For 11 point defects in crystals that contain indium, the distance to the site's neighbours, change in volume per atom and maximum gap near the Fermi level were calculated with PBE, using VASP. The results are given in the table below.

| crystal | crystal structure | defect | mean distance to neighbours (Å) | change in volume (%) | max. gap near the Fermi level (eV) |
|---|---|---|---|---|---|
| Al2GaInN4 | P-42m | Mg-doped, cell of 32 atoms | 2.059 | -1.24 | 2.0 |
| Sc2AlInO6 | R3 | Mo-doped, cell of 40 atoms | 2.139 | -0.85 | 2.3 |
| AlIn3O6 | R3 | Ge-doped, cell of 40 atoms | 1.988 | -0.54 | 1.4 |
| ScGaIn2O6 | R3 | Mo-doped, cell of 40 atoms | 2.137 | -0.32 | 2.4 |
| Ga3In3As2P4 | P3m1 | S-doped, cell of 36 atoms | 2.630 | 0.00 | 0.2 |
| AlInAsP | Pmm2 | 12.5% S, −1.5% biaxial strain in the (001) plane | 2.566 | 0.82 | 0.7 |
| In2CdS4 | spinel | Se-doped, cell of 28 atoms | 2.722 | 0.95 | 0.9 |
| AlIn2AsP2 | P3m1 | Ge-doped, cell of 24 atoms | 2.536 | 1.01 | 0.4 |
| In2Ge2O7 | C2/m | Pb-doped, cell of 33 atoms | 2.404 | 1.66 | 1.2 |
| MgAlInO4 | R3m | Sc-doped, cell of 28 atoms | 2.008 | 2.99 | 2.4 |
| AlGaInN3 | Cm | 8.33% S, +1.5% biaxial strain in the (11-20) plane | 2.412 | 3.46 | 0.4 |

Separating the 3 crystals that contain phosphorus from the rest gives a mean maximum gap near the Fermi level of 0.4 eV for the former and 1.6 eV for the latter. The table shows a tendency for the distance to the site's neighbours to be smaller in crystals whose maximum gap near the Fermi level is larger. One exception concerns Mo-doped ScGaIn2O6 and Ge-doped AlIn3O6. The maximum gap near the Fermi level is larger for Mo-doped ScGaIn2O6 (2.4 eV) than for Ge-doped AlIn3O6 (1.4 eV), while the distance to the site's neighbours of Mo-doped ScGaIn2O6, at 2.137 Å, is larger than that of Ge-doped AlIn3O6, at 1.988 Å.